# Crystals that contain cobalt: density of states near the Fermi level, degree of spin polarisation near the Fermi level and maximum atomic spin moment

The table holds calculated density of states near the Fermi level, degree of spin polarisation near the Fermi level and maximum atomic spin moment. It covers 10 crystals that contain cobalt. The method is r2SCAN, and the program is VASP. Before these calculations, all structures had been relaxed with PBE. The mean atomic mass is derived from the formula, not from the calculations.

| crystal | DOS within 0.2 eV of the Fermi level (states/eV per atom) | mean atomic mass (u) | degree of spin polarisation (%) | max. spin moment of an atom (μB) |
|---|---|---|---|---|
| Zn2CoMo (P4/mmm) | 0.4 | 71 | 13.54 | 1.762 |
| InCoCu (P3m1) | 0.5 | 79 | 53.87 | 1.819 |
| Co7Cu (P4/mmm) | 0.7 | 60 | 63.23 | 1.891 |
| FeCo3 (Pmm2) | 1.1 | 58 | 74.67 | 2.822 |
| Fe4Co3 (R3) | 0.9 | 57 | 70.43 | 2.828 |
| Fe3CoNi2 (C2/m) | 0.8 | 57 | 67.29 | 2.920 |
| Fe2CoNiPd2 (Amm2) | 0.7 | 74 | 56.36 | 3.216 |
| Fe2CoNi3Pd2 (Pmm2) | 0.5 | 70 | 35.91 | 3.317 |
| Cr2CoPb (Heusler) | 0.5 | 93 | 18.39 | 3.399 |
| MnCoNi3Pt3 (P-4m2) | 0.6 | 109 | 53.40 | 3.962 |

The densities of states near the Fermi level mostly follow the degrees of spin polarisation near the Fermi level. A crystal with a higher degree of spin polarisation near the Fermi level usually has a higher density of states near the Fermi level. InCoCu and MnCoNi3Pt3 are one exception to this. The degree of spin polarisation near the Fermi level of InCoCu is higher (53.87 % against 53.40 %). Its density of states near the Fermi level is lower (0.5 states/eV per atom against 0.6 states/eV per atom).